Overview of volume per atom and density in crystals of space group P4/mmm

This page collects the volume per atom and density of 19 crystals of space group P4/mmm, as calculated with GFN1-xTB in tblite 0.8.0. Unlike the other columns, the mean atomic mass comes straight from the formula rather than from the calculations.

| crystal | volume per atom (Å³) | density (g/cm³) | mean atomic mass (u) |
|---|---|---|---|
| Cu4BrCl3 | 16.6 | 5.51 | 55 |
| Pb2TeSe | 28.3 | 9.11 | 155 |
| Ag2BrCl | 23.5 | 5.84 | 83 |
| HfTi3N4 | 9.5 | 8.30 | 47 |
| Pt2SeS | 17.8 | 11.66 | 125 |
| CoRu7 | 13.5 | 11.75 | 96 |
| CuBr2 | 29.0 | 4.26 | 74 |
| ScAl2GaP4 | 17.1 | 3.56 | 37 |
| HfTiV2C2N2 | 9.4 | 8.39 | 48 |
| InAs | 22.3 | 7.08 | 95 |
| GeSiC2 | 9.9 | 5.25 | 31 |
| Al2AsP | 16.7 | 3.97 | 40 |
| V2CN | 8.5 | 6.24 | 32 |
| B2PN | 8.3 | 3.32 | 17 |
| Ti4CN3 | 9.4 | 5.44 | 31 |
| ZnPb3Te3Se | 27.9 | 8.53 | 144 |
| CuAgBr2 | 22.7 | 6.06 | 83 |
| TiVCN | 8.8 | 5.90 | 31 |
| Ag2IBr | 27.1 | 6.48 | 106 |

There is a general tendency here: where the mean atomic mass is higher, the volume per atom is usually larger as well. One exception is Pt2SeS against CuBr2: Pt2SeS has the higher mean atomic mass (125 u against 74 u), yet its volume per atom is smaller, at 17.8 Å³ compared with 29.0 Å³. Averaged over the 6 entries that contain nitrogen, the volume per atom comes to 9.0 Å³, against 21.0 Å³ for the remaining crystals. CoRu7 and InAs have almost the same mean atomic mass (96 u and 95 u), but their volume per atom differs clearly: 13.5 Å³ against 22.3 Å³. The volume per atom ranges from 8.3 Å³ for B2PN up to 29.0 Å³ for CuBr2.